## Crystals of three elements: maximum zone-centre phonon frequency without LO shift, elastic constant C13 and elastic constant C12

The table below lists the maximum zone-centre phonon frequency without LO shift, elastic constant C13 and elastic constant C12 of 19 crystals of three elements, calculated with PET-MAD-S 1.6 in UPET.

```
crystal   structure  max. phonon at Γ, no LO shift (cm⁻¹)  C13 (GPa)  C12 (GPa)
Sr2HgPt         R3m                                 134.6         14      52.05
InPt6P       P4/mmm                                 184.1        168     188.38
Y2TlAs3       P-6m2                                 192.8         45      38.83
CuAgCl2        R-3m                                 222.8         54      80.10
InCuSe2        P3m1                                 234.8         30      47.65
Ge4SeS3        R-3m                                 259.6         42      26.16
KBr2Cl       P4/mmm                                 273.0          1      10.16
ZnHgS2       P4/mmm                                 301.9         66      54.30
Ba2MgBr6      P-3m1                                 303.6         22      30.08
Pb4CI4       I4/mmm                                 312.1         29      22.94
Al2BiAs        P3m1                                 346.9         27      37.29
SrHgF3          R3c                                 372.9         43      59.04
Mg5TeS4         R3m                                 406.1         34      37.97
Ti6NbN7        R-3m                                 565.2        189     138.72
InCuO2     P6_3/mmc                                 712.9        109      77.41
NbSi4C5        P3m1                                 867.3         78     101.39
MoTe2O9      P4/mmm                                 929.6          8       4.93
SrSiN2       P4/nmm                                 947.2         59     206.36
Na2NCl        P-6m2                                1432.2          4      37.12
```

As a tendency, a higher elastic constant C12 went with a higher elastic constant C13 in this table. The trend did not hold for Sr2HgPt and Ge4SeS3: Sr2HgPt had the higher elastic constant C12 (52.05 GPa, against 26.16 GPa for Ge4SeS3), but its elastic constant C13, 14 GPa, was lower than that of Ge4SeS3, 42 GPa. Taking only the 3 crystals that contain indium gave a mean elastic constant C13 of 102 GPa. The other crystals averaged 45 GPa.